# Computed volume per atom and density for crystals that contain vanadium

Using the unnamed code at the PBE level, the volume per atom and density were worked out for 12 crystals that contain vanadium, as the table shows. The column of mean atomic masses derived from the formulas, not from the calculations.

| crystal | structure | volume per atom (Å³) | density (g/cm³) | mean atomic mass (u) |
|---|---|---|---|---|
| VAl4N5 | C2/m | 8.55 | 4.45 | 22.9 |
| VO3 | I4/mmm | 7.95 | 5.17 | 24.7 |
| VN2 | I4/mcm | 7.68 | 5.69 | 26.3 |
| V2AlC | P-3m1 | 12.22 | 4.79 | 35.2 |
| VSi2 | I4/mmm | 12.84 | 4.62 | 35.7 |
| VSi2 | P4/nmm | 13.89 | 4.27 | 35.7 |
| V2SiS3 | P4mm | 16.26 | 3.85 | 37.7 |
| VSi | CsCl type | 13.13 | 5.00 | 39.5 |
| MgV3 | Cu3Au type | 14.87 | 4.95 | 44.3 |
| CsV2 | Pn-3m | 31.36 | 4.14 | 78.3 |
| VI | rock salt | 26.02 | 5.67 | 88.9 |
| VAuSe3 | cubic perovskite | 25.63 | 6.28 | 97.0 |

The density ranged from 3.85 g/cm³ for V2SiS3 to 6.28 g/cm³ for VAuSe3. Across these crystals, the volume per atom and the density appeared to vary independently. A crystal's density is its mean atomic mass over its volume per atom. In practice, with u and Å³ as units, the quotient was multiplied by 1.6605 to express it in g/cm³. The mean density was 4.43 g/cm³ for the 4 crystals that contain silicon and 5.14 g/cm³ for the remainder.

Because PBE usually overestimates volumes slightly, the densities it gives are usually a little low.